## Minimum optical phonon frequency and density for crystals that contain titanium

The table below lists 17 crystals that contain titanium with their minimum optical phonon frequency and density. All values were calculated with MACE-MPA-0 in MACE 0.3.16.

```
crystal,structure,min. optical phonon at Γ (cm⁻¹),density (g/cm³)
TiFeNiRe,P4mm,104,11.07
HfTiTe4,P-4m2,-44,7.03
Zr2TiS6,P-3m1,28,4.38
Hf5TiN6,C2/m,91,12.46
TiCdB2O6,R-3,134,4.41
NaLaTi2O6,Pmm2,28,4.90
TiTa2Co9,R3m,77,10.77
KScTi2O6,I-42m,-219,4.08
Ti2CdHg,Heusler,89,8.94
TiNb2CN2,P-3m1,71,7.15
TiPtSiP,P4/nmm,-81,8.38
Ti2Mo2CN,Pm,97,7.07
Ti4NbN5,I4/mmm,89,5.98
TiSiGeO6,P2,-75,2.66
TiSiSn2O8,C2/m,83,5.62
TiAlIr4,F-43m,-98,14.58
TiCuAgW,P4mm,64,10.74
```

Knowing the density of one of these crystals tells you little about its minimum optical phonon frequency. In the table below, a negative phonon frequency stands for an imaginary one. An imaginary frequency means the structure is not stable in this form.